## Crystals that contain silicon: minimum optical phonon frequency, shear modulus and mean nearest-neighbour distance

Using UPET 0.3.1 at the PET-OMat-S level, we obtain the minimum optical phonon frequency, shear modulus and mean nearest-neighbour distance for 11 crystals that contain silicon. The table below summarizes them.

```
crystal        structure  min. optical phonon at Γ (cm⁻¹)  shear modulus (GPa)  mean nearest-neighbour distance (Å)
PdPtSi      half-Heusler                              170                   35                                2.481
Si7Ge3Sn4           Imm2                               38                   37                                2.495
TiWSi2              R-3m                              110                   46                                2.520
Si5Ge              I-4m2                              119                   58                                2.379
NbSi2C3            I-4m2                              168                   63                                1.940
Ti2NiRuSi2        P2_1/m                              109                   76                                2.437
PtIrSiGe          P2_1/m                               66                   80                                2.448
Ta2NbSiC2           I4mm                               82                   84                                2.280
HfTi3Si8            Amm2                              145                   88                                2.514
NiRuSi2             P2_1                              133                   93                                2.374
NbWSi2Ge2           Amm2                              134                  125                                2.697
```

Knowing the shear modulus of a crystal in this table tells little about its mean nearest-neighbour distance. For the mean nearest-neighbour distance, NbWSi2Ge2 marks the upper end of the table at 2.697 Å, and NbSi2C3 marks the lower end at 1.940 Å.